We look at 9 crystals that contain germanium. The table gives their densities of states near the Fermi level. The values were calculated in VASP with r2SCAN. The structures used here come from an earlier relaxation with rVV10. The mean atomic mass was worked out from the formula. It is not a result of the calculations.

| crystal | structure | mean atomic mass (u) | DOS within 0.2 eV of the Fermi level (states/eV per atom) |
|---|---|---|---|
| Si4Ge2PbC3 | P3m1 | 50.08 | 0.15 |
| GeSnPb3C3 | P3m1 | 106.12 | 0.19 |
| Mo3GeSnC3 | P3m1 | 64.40 | 0.42 |
| Ti3GeSnC3 | P3m1 | 46.37 | 0.52 |
| TaSi4Ge2C3 | P3m1 | 47.46 | 0.27 |
| Ga2Ge2Te5 | P-3m1 | 102.52 | 0.37 |
| GaGe2SbTe5 | P3m1 | 108.30 | 0.29 |
| Si4Ge2SnC3 | P3m1 | 41.23 | 0.22 |
| Nb3GeSnC3 | P3m1 | 63.26 | 0.44 |

The mean atomic mass and the density of states near the Fermi level show no clear relation in this table.